## Magnetocrystalline anisotropy energy and orbital moment of the most magnetic element across crystals of space group P4/mmm

Calculations with LDA in the unnamed code supplied the magnetocrystalline anisotropy energy and orbital moment of the most magnetic element shown for the 6 crystals of space group P4/mmm in this table. No calculation lies behind the mean atomic mass, which is determined by the composition given in the formula.

```
crystal     magnetic anisotropy, positive for an easy axis (meV/atom)  mean atomic mass (u)  orbital moment of the most magnetic element (μB)
CrPdPt2                                                         −0.88                137.14                                              0.04
MnIr                                                             0.29                123.58                                              0.04
Mn4Co3Pt                                                         0.46                 73.95                                              0.02
Mn4Co3Ni                                                         0.00                 56.91                                              0.01
Mn4FeCo3                                                        −0.01                 56.55                                              0.02
ZnFe2Co4Si                                                       0.00                 55.11                                              0.05
```

The highest magnetocrystalline anisotropy energy in the set belongs to Mn4Co3Pt (0.46 meV/atom), and the lowest belongs to CrPdPt2 (−0.88 meV/atom). No consistent pattern links the magnetocrystalline anisotropy energy to the orbital moment of the most magnetic element among these crystals.